### Overview of electron affinity, minimum direct gap and ionisation energy in films that contain oxygen

For 8 films that contain oxygen, we calculated the electron affinity, minimum direct gap and ionisation energy with PBE in CP2K, and the results are collected below. Structures were not relaxed in these runs but taken from a prior relaxation with PBEsol.

```
crystal           crystal structure    film  electron affinity (eV)  minimum direct gap (eV)  ionisation energy (eV)
TiAlBi2O6(11-20)                R-3  11.1 Å                   3.658                     1.10                     4.8
YNbO4(010)                     C2/c   5.5 Å                   2.958                     4.08                     7.0
BaSr4O5(010)                   Immm   5.2 Å                   1.071                     2.19                     3.3
SiGeO4(010)                      Pc   7.1 Å                   4.993                     3.02                     8.0
HfTiO4(100)                    P2_1   9.7 Å                   4.938                     2.36                     7.3
In2O3(100)                     Pbcn   4.0 Å                   5.184                     0.99                     6.1
CuScO2(11-20)              P6_3/mmc   8.0 Å                   2.072                     2.12                     4.2
V2CdO6(010)                    C2/m   7.1 Å                   4.707                     2.34                     7.0
```

A larger electron affinity tends to go with a higher ionisation energy, although not in every case. Comparing In2O3(100) and HfTiO4(100) shows an exception. The electron affinity is larger for In2O3(100) (5.184 eV) than for HfTiO4(100) (4.938 eV). The ionisation energy, however, is lower for In2O3(100) (6.1 eV) than for HfTiO4(100) (7.3 eV).